## Calculated lattice parameter c and net spin moment per atom of crystals of the CdI2 type

Using VASP with r2SCAN+rVV10, the lattice parameter c and net spin moment per atom were calculated for each of 9 crystals of the CdI2 type, and the table records the results.

```
crystal  c (Å)  net moment per atom (μB)
FeI2     6.729                     0.000
FeCl2    5.787                     0.000
CuBr2    5.989                     0.333
VTe2     6.531                     0.424
ReTe2    6.226                     0.497
CrSe2    5.658                     0.767
CoBr2    6.098                     1.000
CoCl2    5.672                     1.000
MnI2     6.865                     1.667
```

The largest lattice parameter c in the table belonged to MnI2, at 6.865 Å, while CrSe2 had the smallest lattice parameter c, at 5.658 Å. Knowing the lattice parameter c of a crystal in this set did not tell us much about its net spin moment per atom.